## Minimum optical phonon frequency, transverse speed of sound, Poisson's ratio and mean nearest-neighbour distance of crystals that contain molybdenum

For 7 crystals that contain molybdenum, this entry gives minimum optical phonon frequency, transverse speed of sound, Poisson's ratio and mean nearest-neighbour distance as obtained from PET-OMat-S+D3(BJ) calculations in UPET.

\begin{tabular}{lrrrrr}
\hline
crystal & structure & min. optical phonon at Γ (cm⁻¹) & transverse speed of sound (km/s) & Poisson's ratio & mean nearest-neighbour distance (Å) \\
\hline
V2WMoO10 & P-4 & 96.98 & 2.7 & -0.008 & 1.75 \\
NaLaMgMoO6 & F-43m & -194.80 & 2.9 & 0.363 & 2.09 \\
CdMoSiO6 & P312 & 94.67 & 3.3 & 0.313 & 1.87 \\
BeMoO4 & F-43m & 14.55 & 3.4 & 0.344 & 1.64 \\
WMoSi4 & P2 & 129.35 & 4.2 & 0.233 & 2.54 \\
WMo2Si6 & C222 & 163.29 & 4.4 & 0.228 & 2.54 \\
Al6MoO12 & R-3 & 208.77 & 5.1 & 0.284 & 1.87 \\
\hline
\end{tabular}

In this set the minimum optical phonon frequency is highest for Al6MoO12 (208.77 cm⁻¹) and lowest for NaLaMgMoO6 (-194.80 cm⁻¹). In most cases, a crystal whose minimum optical phonon frequency is higher also has a higher transverse speed of sound. Against the trend, V2WMoO10 combines a higher minimum optical phonon frequency than BeMoO4 (96.98 cm⁻¹ versus 14.55 cm⁻¹) with a lower transverse speed of sound (2.7 km/s versus 3.4 km/s). A negative value in the phonon table marks an imaginary frequency. The presence of one means this form of the structure is not stable. Whether each of these crystals can actually be made is not shown by such calculations. Some of them exist only on paper.